Calculated distance to the site's neighbours and change in volume per atom for point defects in crystals that contain indium

The table below lists distance to the site's neighbours and change in volume per atom for 7 point defects in crystals that contain indium, all calculated with PET-OMat-S in UPET.

```
crystal	crystal structure	defect	mean distance to neighbours (Å)	change in volume (%)
Al3Ga2In3N8	Pm	6.25% C	1.994	1.049
Ga3InN4	P3m1	25% C	2.051	2.772
Ba3In2O6	I4/mmm	16.7% F	2.400	1.759
In4AsP3	R3m	Sn-doped, cell of 32 atoms	2.589	0.405
In5AsP4	R3m	Ge-doped, cell of 30 atoms	2.625	1.082
YSc3In3N7	R3m	14.3% O	2.706	5.590
Cs2InAgBr6	I4/mmm	Cl-doped, cell of 30 atoms	2.734	-0.670
```

Of all entries, Cl-doped Cs2InAgBr6 shows the largest distance to the site's neighbours, 2.734 Å, and Al3Ga2In3N8 with 6.25% C the smallest, 1.994 Å. Distance to the site's neighbours and change in volume per atom show no clear relation here.